### Films with (010) faces that contain oxygen: electron affinity, ionisation energy and minimum direct gap

Below are electron affinity, ionisation energy and minimum direct gap for 9 films with (010) faces that contain oxygen, as obtained from calculations with PBEsol in VASP 6.6.1.

```
crystal,crystal structure,film,electron affinity (eV),ionisation energy (eV),minimum direct gap (eV)
PbO2(010),–,"15 Å, O at the surface",7.161,7.322,0.26
GeSnO4(010),P2_1/c,4.6 Å,6.157,8.195,2.05
In2O3(010),Pbcn,11.1 Å,6.138,6.458,0.32
SiGeN2O(010),Cm,8.9 Å,4.622,6.584,2.05
TiO2(010),P2_1/c,4.9 Å,3.814,6.690,2.89
LiGaO2(010),Pna2_1,9.6 Å,3.707,6.535,2.83
SbPO4(010),P2_1/m,10.9 Å,3.363,6.846,3.73
Li3AlGa2O6(010),C2/m,8.6 Å,3.125,5.831,2.71
ZrHf2O6(010),–,"8 Å, Zr at the surface",1.509,3.566,2.06
```

Where the ionisation energy is higher, the electron affinity is usually larger too. Compared with In2O3(010), SbPO4(010) has a higher ionisation energy (6.846 eV against 6.458 eV) but a smaller electron affinity (3.363 eV against 6.138 eV), contrary to the tendency. The highest ionisation energy in the table belongs to GeSnO4(010) (8.195 eV), the lowest to ZrHf2O6(010) (3.566 eV). The ionisation energy of In2O3(010) (6.458 eV) is close to that of LiGaO2(010) (6.535 eV), while their electron affinities are 6.138 eV and 3.707 eV.